Calculations with HSE06, carried out in the unnamed code, yielded the density of states near the Fermi level, work function and maximum atomic spin moment of the 10 films that contain cobalt shown in the table. The crystal structures had previously been relaxed with PBEsol.

```
crystal            crystal structure                     film  DOS within 0.2 eV of the Fermi level (states/eV per atom)  work function (eV)  max. spin moment of an atom (μB)
Co3Rh2(0001)                       –  10 Å, Rh at the surface                                                       0.43               5.251                             2.025
Mn2GaCo(110)                   F-43m                    4.0 Å                                                       0.33               3.891                             4.244
ZrTiCo(001)                        –  10 Å, Zr at the surface                                                       0.52               3.794                             1.639
CoPt3(111)                         –  11 Å, Co at the surface                                                       0.54               5.271                             2.515
Fe2Co3Pt15(111)                    –  11 Å, Fe at the surface                                                       0.49               5.238                             3.779
Co3Rh(311)                Cu3Au type                    5.4 Å                                                       0.23               4.219                             2.347
Ba2CoPdAs2(11-20)                  –   9 Å, Co at the surface                                                       0.32               3.130                             2.014
Co3Ir2(0001)                       –  10 Å, Ir at the surface                                                       0.38               5.413                             2.051
Ti2Co3Pt15(111)                    –  11 Å, Ti at the surface                                                       0.56               5.293                             2.533
Fe2Co3(0001)                       –  10 Å, Fe at the surface                                                       0.57               4.676                             3.068
```

Among the crystals listed, Mn2GaCo(110) has the largest maximum atomic spin moment, at 4.244 μB, and ZrTiCo(001) the smallest, at 1.639 μB. Within this set, the maximum atomic spin moment gives no clear indication of the density of states near the Fermi level.